## Maximum shift of a host atom and maximum gap near the Fermi level of point defects in crystals that contain tungsten

The table lists the maximum shift of a host atom and maximum gap near the Fermi level of 9 point defects in crystals that contain tungsten, calculated with rev-vdW-DF2 in VASP 6.6.1.

| crystal | crystal structure | defect | max. shift of a host atom (Å) | max. gap near the Fermi level (eV) |
|---|---|---|---|---|
| WMoTe2Se2 | P3m1 | W-on-Se antisite (next to 3 W), cell of 24 atoms | 0.21 | 0.382 |
| WTe2 | P6_3/mmc | Li interstitial, −1.5% biaxial strain in the (0001) plane, cell of 25 atoms | 0.16 | 0.535 |
| WMoTe4 | Pmma | Mo-on-W antisite, cell of 24 atoms | 0.00 | 0.747 |
| WSe2 | P6_3/mmc | Se interstitial, +0.5% biaxial strain in the (0001) plane, cell of 25 atoms | 0.33 | 0.332 |
| WSeS | P-6m2 | S-on-W antisite (next to 6 S), cell of 24 atoms | 0.07 | 0.272 |
| W3MoS8 | Pmm2 | S-on-W antisite (site 1 of 3), cell of 24 atoms | 0.07 | 0.301 |
| WS2 | P6_3/mmc | Ar interstitial, cell of 25 atoms | 0.37 | 0.694 |
| WMoSeS3 | R3m | Se vacancy, cell of 23 atoms | 0.09 | 0.491 |
| NbReW2S8 | Pmm2 | O interstitial, cell of 25 atoms | 0.11 | 0.601 |

In this table, the maximum shift of a host atom and the maximum gap near the Fermi level show no clear relation to each other. Taking the 4 crystals that contain selenium as a group, their mean maximum gap near the Fermi level is 0.369 eV. The remaining crystals average 0.576 eV. The largest maximum gap near the Fermi level in the table belongs to the Mo-on-W antisite in WMoTe4 (0.747 eV), the smallest to the S-on-W antisite in WSeS (0.272 eV).